The effective electron mass and band gap reported here for 8 crystals of space group I4_1/amd that contain oxygen are calculated values. They were obtained with VASP, using r2SCAN. All calculations were performed on structures previously relaxed with PBEsol. Mean atomic masses were obtained from the chemical formulas rather than from the calculations.

| crystal | mean atomic mass (u) | electron mass (mₑ) | band gap (eV) |
|---|---|---|---|
| LuNbO4 | 55 | 1.0 | 4.47 |
| BSbO4 | 33 | 0.3 | 2.15 |
| LuPO4 | 45 | 0.5 | 6.81 |
| SiGeO4 | 27 | 0.3 | 2.86 |
| SnSiO4 | 35 | 0.3 | 3.05 |
| InPO4 | 35 | 0.4 | 3.94 |
| LuVO4 | 48 | 1.2 | 3.26 |
| LuAsO4 | 52 | 0.4 | 4.36 |

Where the mean atomic mass is higher, the band gap is mostly larger too. One deviation from the trend is found when LuAsO4 is compared with LuPO4: with a higher mean atomic mass (52 u against 45 u), LuAsO4 nevertheless has a band gap that is smaller (4.36 eV against 6.81 eV). With 6.81 eV, LuPO4 has the largest band gap of all crystals in the table, whereas the band gap of BSbO4 is smallest, at 2.15 eV. When the crystals are divided according to whether they contain lutetium, the mean band gap is 4.72 eV for the 4 that do and 3.00 eV for those that do not.